### The longitudinal speed of sound, Poisson's ratio and shear modulus of crystals of space group Pm

The table below lists the longitudinal speed of sound, Poisson's ratio and shear modulus of 17 crystals of space group Pm. All values were calculated with PET-OMat-S in UPET 0.3.1.

| crystal | longitudinal speed of sound (km/s) | Poisson's ratio | shear modulus (GPa) |
|---|---|---|---|
| CoPt2RuSi4 | 5.535 | 0.303 | 84.8 |
| Co2Ni8PdPt | 5.387 | 0.311 | 84.0 |
| CoPd3Si4 | 5.708 | 0.327 | 60.2 |
| Ni4Pt3RuSi8 | 5.360 | 0.344 | 59.5 |
| Ti2V2PdSi3 | 6.467 | 0.331 | 57.9 |
| Co2NiPdGe4 | 5.006 | 0.328 | 53.8 |
| VNi3Si3Ge | 5.806 | 0.336 | 51.2 |
| NiCu5Sn2 | 4.428 | 0.326 | 45.8 |
| AlIn7AsN7 | 5.165 | 0.315 | 45.1 |
| Al2NiCu4Ag | 4.975 | 0.358 | 41.6 |
| Ni3Pt3SiGe2 | 4.269 | 0.392 | 40.4 |
| YScGa2N4 | 6.146 | 0.369 | 38.5 |
| Pd4Ge2SnPb | 3.852 | 0.353 | 33.5 |
| Pb8TeSe3S4 | 3.179 | 0.286 | 23.2 |
| Ni2CuAg3Sn2 | 3.579 | 0.424 | 16.1 |
| Al4TeSeS2 | 4.269 | 0.303 | 15.0 |
| GaCuTeS | 2.623 | 0.350 | 7.1 |

Of all crystals in the table, Ti2V2PdSi3 has the highest longitudinal speed of sound, at 6.467 km/s. The lowest longitudinal speed of sound belongs to GaCuTeS, at 2.623 km/s. On the whole, the crystals with the higher longitudinal speed of sound are also those with the higher shear modulus. YScGa2N4 and Co2NiPdGe4 form an exception. The longitudinal speed of sound of YScGa2N4 (6.146 km/s) is higher than that of Co2NiPdGe4 (5.006 km/s). Even so, the shear modulus of YScGa2N4 (38.5 GPa) is lower than that of Co2NiPdGe4 (53.8 GPa). The comparison of Ti2V2PdSi3 and CoPt2RuSi4 likewise runs against the tendency. Ti2V2PdSi3 has a longitudinal speed of sound of 6.467 km/s, which is higher than the 5.535 km/s of CoPt2RuSi4. Its shear modulus of 57.9 GPa is nevertheless lower than the 84.8 GPa of CoPt2RuSi4.